Calculated values of net spin moment per atom and band gap on the k-point mesh across crystals of space group C2/m

For 10 crystals of space group C2/m, we calculated the net spin moment per atom and band gap on the k-point mesh with PBE+U, using VASP 6.6.1, and the results are collected in the table below. Zero stands for any gap under 0.1 eV.

| crystal | net moment per atom (μB) | gap on the k-point mesh (eV) |
|---|---|---|
| LiCr4TlO9 | 0.53 | 0.00 |
| SrV2F8 | 0.36 | 2.49 |
| LiV7O12 | 0.00 | 0.67 |
| K6Ni2O5 | 0.00 | 1.95 |
| RbNa7Ni2O6 | 0.00 | 1.73 |
| Cs2TiFe3F12 | 0.22 | 1.24 |
| Cr4Pb2O9F2 | 0.47 | 0.00 |
| V6Ag3O13 | 0.32 | 0.25 |
| Sr2NiP2O8 | 0.00 | 2.73 |
| Gd3CoNi | 4.44 | 0.00 |

Crystals with a larger net spin moment per atom tend to have a smaller band gap on the k-point mesh. The trend does not hold for SrV2F8 and LiV7O12. Although the net spin moment per atom of SrV2F8, 0.36 μB, is larger than that of LiV7O12, 0.00 μB, its band gap on the k-point mesh is larger, at 2.49 eV against 0.67 eV.